# Crystals that contain indium, calculated c-axis phonon-limited resistivity at 300 K, density, electron–phonon coupling constant and electron mean free path at 300 K

The table below gives the c-axis phonon-limited resistivity at 300 K, density, electron–phonon coupling constant and electron mean free path at 300 K of 7 crystals that contain indium, which I calculated with r2SCAN in the unnamed code.

| crystal | c-axis phonon-limited resistivity at 300 K (μΩ cm) | density (g/cm³) | electron–phonon coupling λ | electron mean free path at 300 K (nm) |
|---|---|---|---|---|
| V2InN (P6_3/mmc) | 91 | 7.3 | 0.708 | 2.3 |
| Ta3In (P4/mmm) | 45 | 14.6 | 0.341 | 6.3 |
| BaIn2AuGe (I4mm) | 60 | 8.1 | 0.373 | 10.4 |
| ZrInN2 (P4/nmm) | 133 | 7.8 | 0.722 | 13.0 |
| InAg6Sn (P-6m2) | 8 | 9.8 | 0.364 | 13.3 |
| In3Ni2 (P-3m1) | 9 | 8.7 | 0.158 | 21.9 |
| InAg5 (R32) | 5 | 10.1 | 0.220 | 26.0 |

I find the largest value of density for Ta3In, 14.6 g/cm³, and the smallest for V2InN, 7.3 g/cm³. I see a general tendency for the density to decrease as the c-axis phonon-limited resistivity at 300 K increases. Ta3In and InAg6Sn go against this: Ta3In has the higher c-axis phonon-limited resistivity at 300 K of the two (45 μΩ cm against 8 μΩ cm), yet its density is higher (14.6 g/cm³ against 9.8 g/cm³).